PET-OMat-S+D3(BJ) calculations performed in UPET 0.3.1 provide the formation energy, longitudinal speed of sound and transverse speed of sound of the 14 crystals that contain indium collected here.

```
crystal        structure  formation energy (eV/atom)  longitudinal speed of sound (km/s)  transverse speed of sound (km/s)
Sc4AlInN6           Cmmm                     -1.5431                                 8.8                               5.3
YScInN3             Cmmm                     -1.2552                                 7.1                               4.2
ScAl2Ga2InN6          Cm                     -0.9789                                 7.4                               4.0
InAlN2              P3m1                     -0.6799                                 7.0                               3.8
InAlN2             P-4m2                     -0.7308                                 7.0                               3.8
AlGa2In2P5           R3m                     -0.3212                                 5.6                               3.1
YAlIn2N4              P1                     -0.7644                                 6.0                               3.0
ScIn2N3           Cmc2_1                     -0.6211                                 5.8                               2.9
Ga2In3P5              C2                     -0.2669                                 5.1                               2.9
Sr2Al3InS8            Pm                     -1.4642                                 4.8                               2.8
Al3GaIn2Sb6           C2                     -0.0444                                 4.0                               2.2
In7Sb3As3P            P1                     -0.0986                                 3.8                               2.0
In4Cu4Te3SeS4         P1                     -0.3484                                 3.9                               1.9
InAgBr4           P2_1/c                     -0.8774                                 2.7                               1.3
```

The longitudinal speed of sound ranges from 2.7 km/s for InAgBr4 to 8.8 km/s for Sc4AlInN6. Longitudinal speed of sound and transverse speed of sound are positively correlated in this set: crystals whose longitudinal speed of sound is higher mostly have a higher transverse speed of sound. ScAl2Ga2InN6 and YScInN3 run counter to this tendency. With 7.4 km/s, ScAl2Ga2InN6 has a higher longitudinal speed of sound than YScInN3 with 7.1 km/s, but a lower transverse speed of sound: 4.0 km/s compared with 4.2 km/s. Whether each of these crystals can actually be made is not established by such calculations. Some are known only on paper.